For this part of the report, 8 crystals of space group I-4 were calculated with PBEsol in GPAW, and their formation energy, elastic constant C13 and elastic constant C44 are given in the table.

\begin{tabular}{lrrr}
\hline
crystal & formation energy (eV/atom) & C13 (GPa) & C44 (GPa) \\
\hline
ZnBeGeSnP4 & -0.209 & 57.46 & 63.31 \\
LiBePS4 & -0.752 & 31.39 & 29.24 \\
Ga4SeC2S & -0.089 & 85.90 & 81.93 \\
YPS4 & -0.940 & 19.79 & 17.64 \\
AlNO4 & -1.103 & 43.18 & 32.70 \\
Be2SiGeAs4 & -0.182 & 51.34 & 67.40 \\
VBS4 & -0.430 & 24.48 & 9.06 \\
Si9Ge & 0.005 & 60.73 & 72.21 \\
\hline
\end{tabular}

The highest formation energy in the table was found for Si9Ge, at 0.005 eV/atom, while the lowest formation energy was that of AlNO4, at -1.103 eV/atom. I found that a higher formation energy usually went together with a higher elastic constant C13. VBS4 and AlNO4 went against this. With -0.430 eV/atom, VBS4 had a higher formation energy than AlNO4, which had -1.103 eV/atom. Even so, the elastic constant C13 of VBS4, 24.48 GPa, was lower than that of AlNO4, 43.18 GPa. Averaged over the 3 crystals that contain germanium, the formation energy was -0.129 eV/atom. For the other crystals it was -0.663 eV/atom.

Whether each of these crystals can be made was not shown by these calculations, and a few of them exist only on paper.